What follows is a table of mean nearest-neighbour distance and surface energy for 7 films that contain sodium, all of it calculated with PET-OMAD-S+D3(BJ) in UPET 0.3.1.

```
crystal,crystal structure,film,mean nearest-neighbour distance (Å),surface energy (J/m²)
NaNbSe2(11-20),P6_3/mmc,5.3 Å,2.618,1.39
Na3VO4(100),I-42m,12.5 Å,1.902,1.06
Na2In3AgS6(010),C2/m,5.7 Å,2.545,0.92
NaZnAs(100),P4/nmm,8.2 Å,2.612,0.91
NaAgO(110),I4/mmm,13.2 Å,2.116,0.64
NaBr(001),rock salt,11.9 Å,2.891,0.33
NaLiCl2(110),P4/mmm,10.7 Å,2.542,0.33
```

In this table I find no clear connection between the surface energy and the mean nearest-neighbour distance.